For each of 7 crystals of space group P4mm that contain oxygen, the table shows the band gap, mean nearest-neighbour distance and formation energy. These figures were computed with PBE+rVV10L, using VASP 6.6.1.

```
crystal	band gap (eV)	mean nearest-neighbour distance (Å)	formation energy (eV/atom)
Sr2HfTiO6	1.8	2.1453	-3.32
Sr2ZrTiO6	1.9	2.1205	-3.27
HfPbO3	2.2	2.1526	-2.65
Sr2TiPbO6	0.6	2.1138	-2.45
CoBiO3	0.0	1.9676	-1.10
CoSbO3	0.0	1.9433	-1.03
CoAsO3	0.0	1.8952	-0.78
```

Where the mean nearest-neighbour distance is larger, the band gap is mostly larger too. Not every crystal fits. Sr2HfTiO6 has the larger mean nearest-neighbour distance (2.1453 Å, against 2.1205 Å for Sr2ZrTiO6) but the smaller band gap (1.8 eV, against 1.9 eV). With 2.1205 Å and 2.1138 Å, Sr2ZrTiO6 and Sr2TiPbO6 have almost equal mean nearest-neighbour distances. Their band gaps, 1.9 eV and 0.6 eV, are clearly apart. Splitting the table helps here. The 3 crystals that contain cobalt have a mean band gap of 0.0 eV, the others one of 1.6 eV.

These are calculated crystals, and the calculations do not show that all of them can be made. Some have never existed outside of paper.